# Density of states near the Fermi level and change in volume per atom of oxygen-doped crystals that contain nitrogen

Listed below are 14 oxygen-doped crystals that contain nitrogen together with their density of states near the Fermi level and change in volume per atom. The values come from r2SCAN calculations performed in VASP.

\begin{tabular}{lrrrr}
\hline
crystal & crystal structure & defect & DOS within 0.4 eV of the Fermi level (states/eV per atom) & change in volume (\%) \\
\hline
CaN2 & I4/mmm & O-doped, cell of 24 atoms & 0.45 & 1.9 \\
WN & WC type & O-doped, cell of 36 atoms & 0.43 & 1.3 \\
TaMoN & P4/nmm & O-doped, cell of 24 atoms & 0.28 & 0.3 \\
HfTi3N4 & R-3m & O-doped, cell of 32 atoms & 0.39 & 0.2 \\
ZrTiCN & R3m & O-doped, cell of 28 atoms & 0.29 & 0.2 \\
ZrN & rock salt & O-doped, cell of 32 atoms & 0.31 & 0.2 \\
HfTi2N3 & I4/mmm & O-doped, cell of 30 atoms & 0.38 & 0.2 \\
HfTiN2 & P4/mmm & O-doped, cell of 32 atoms & 0.40 & 0.1 \\
Zr2HfN3 & I4/mmm & O-doped, cell of 30 atoms & 0.30 & 0.0 \\
NbN & NiAs type & O-doped, cell of 36 atoms & 0.32 & 0.0 \\
Ta2CN & Pmma & O-doped, cell of 32 atoms & 0.40 & 0.0 \\
Ti8N5 & P-4m2 & O-doped, cell of 26 atoms & 0.57 & -0.1 \\
Ti4CN3 & R-3m & O-doped, cell of 32 atoms & 0.39 & -0.2 \\
YSc2N3 & P-3m1 & O-doped, cell of 36 atoms & 0.07 & -0.3 \\
\hline
\end{tabular}

Comparing the density of states near the Fermi level with the change in volume per atom across the table reveals no consistent pattern. The density of states near the Fermi level is highest for O-doped Ti8N5 and lowest for O-doped YSc2N3, with values of 0.57 states/eV per atom and 0.07 states/eV per atom respectively.